**The minimum direct gaps of crystals of space group C2/m**

For this report I calculated the minimum direct gaps of 13 crystals of space group C2/m, using r2SCAN in VASP, and the results are gathered in the table below. The column for mean atomic mass follows from the formula alone and did not need any calculation.

| crystal | minimum direct gap (eV) | mean atomic mass (u) |
|---|---|---|
| Mg2P2O7 | 6.6 | 20.2 |
| ZrSi2GeO8 | 3.6 | 29.0 |
| Ta8Ag2O21 | 2.6 | 64.5 |
| Na2LiRh3O6 | 1.8 | 38.1 |
| Sr2AgAuO4 | 1.8 | 68.0 |
| AlGa2Cu3O6 | 1.7 | 37.8 |
| AlGa2Ag3O6 | 1.5 | 48.8 |
| KHgS | 1.4 | 90.6 |
| ZrTiS4 | 1.1 | 44.6 |
| Pb4Te2SeS | 0.9 | 149.4 |
| AlGa2Au3O6 | 0.9 | 71.1 |
| Zn2Pb3Te4Se | 0.6 | 134.2 |
| SnPb5S6 | 0.4 | 112.3 |

Crystals whose minimum direct gap is larger mostly turn out to have a lower mean atomic mass. Ta8Ag2O21 and AlGa2Cu3O6 are a case where the tendency fails, since Ta8Ag2O21 has the larger minimum direct gap (2.6 eV compared with 1.7 eV) but a mean atomic mass that is higher (64.5 u compared with 37.8 u).